## Computed band gap, mean nearest-neighbour distance and density for crystals of space group P6_3/mmc

Below are the band gap, mean nearest-neighbour distance and density of 8 crystals of space group P6_3/mmc. All values come from calculations with MS-PBEl in VASP 6.6.1.

\begin{tabular}{lrrr}
\hline
crystal & band gap (eV) & mean nearest-neighbour distance (Å) & density (g/cm³) \\
\hline
NbS & 0.00 & 2.40 & 5.52 \\
TiN & 0.00 & 2.03 & 4.55 \\
Ge & 0.00 & 2.47 & 5.20 \\
Ti2GeC & 0.00 & 2.28 & 5.62 \\
AlAgO2 & 1.58 & 1.98 & 6.18 \\
YAuO2 & 2.80 & 2.09 & 7.87 \\
YCuO2 & 2.81 & 1.95 & 4.89 \\
LiYO2 & 3.82 & 1.91 & 3.49 \\
\hline
\end{tabular}

Crystals with a larger band gap mostly have a smaller mean nearest-neighbour distance. With a band gap of 2.80 eV, YAuO2 exceeds TiN (0.00 eV) in this respect, yet the mean nearest-neighbour distance of YAuO2, 2.09 Å, is larger than that of TiN, 2.03 Å. At 2.47 Å, the mean nearest-neighbour distance of Ge is the largest in the set. That of LiYO2, 1.91 Å, is the smallest.